# The mean nearest-neighbour distance and surface energy of films that contain oxygen from calculation

For 9 films that contain oxygen, the table gives the mean nearest-neighbour distance and surface energy as calculated with MACE-MPA-0+D3(BJ) in MACE 0.3.16.

| crystal | crystal structure | film | mean nearest-neighbour distance (Å) | surface energy (J/m²) |
|---|---|---|---|---|
| SiO2(010) | Pna2_1 | 10.6 Å | 1.603 | 2.0 |
| Ca2PtO4(100) | Pbam | 11.4 Å | 2.113 | 2.0 |
| Al4GeO8(001) | C2/m | 22.7 Å | 1.797 | 1.6 |
| HfSiO4(100) | Pmn2_1 | 7.5 Å | 1.794 | 1.4 |
| ScAlO3(001) | C2/m | 6.4 Å | 1.925 | 1.3 |
| Mg5ZnO6(100) | C2/m | 12.8 Å | 2.104 | 1.2 |
| ZnCdO2(010) | Pmc2_1 | 12.0 Å | 2.025 | 1.0 |
| CuBiSeO(100) | P4/nmm | 5.9 Å | 2.319 | 0.8 |
| K2HgO2(100) | I4/mmm | 7.8 Å | 2.206 | 0.6 |

With almost equal mean nearest-neighbour distance (2.113 Å vs. 2.104 Å), Ca2PtO4(100) and Mg5ZnO6(100) still differ clearly in surface energy (2.0 J/m² vs. 1.2 J/m²). As a tendency, a lower surface energy is found together with a larger mean nearest-neighbour distance. Compared with ScAlO3(001), Ca2PtO4(100) has the larger mean nearest-neighbour distance (2.113 Å against 1.925 Å), yet its surface energy is higher, at 2.0 J/m² against 1.3 J/m².